### Table of formation energy, maximum zone-centre phonon frequency without LO shift and minimum optical phonon frequency for crystals of space group Pmmm

This exercise uses calculated data for 6 crystals of space group Pmmm. The table gives formation energy, maximum zone-centre phonon frequency without LO shift and minimum optical phonon frequency, obtained with PBE in GPAW.

```
crystal,formation energy (eV/atom),"max. phonon at Γ, no LO shift (cm⁻¹)",min. optical phonon at Γ (cm⁻¹)
BaMgGa4,-0.2177,253.9,35
TaAlB4,-0.3025,957.4,163
Ti3VSi2Ge2,-0.3992,356.9,48
CdPb3S4,-0.5171,240.9,-55
CsSnI2Cl,-1.1836,109.6,-80
CsCdIF2,-1.9047,301.9,18
```

Of all the crystals, BaMgGa4 has the highest formation energy, with -0.2177 eV/atom. At the other end stands CsCdIF2, with -1.9047 eV/atom. A tendency appears when we sort by the minimum optical phonon frequency. As the minimum optical phonon frequency becomes higher, the formation energy mostly becomes higher. An exception to the trend: TaAlB4 has a higher minimum optical phonon frequency than BaMgGa4 (163 cm⁻¹ against 35 cm⁻¹), but a lower formation energy (-0.3025 eV/atom against -0.2177 eV/atom).

Look at the signs of the phonon frequencies in the table. A negative value marks an imaginary frequency. Such a frequency tells us that this form of the structure is not stable.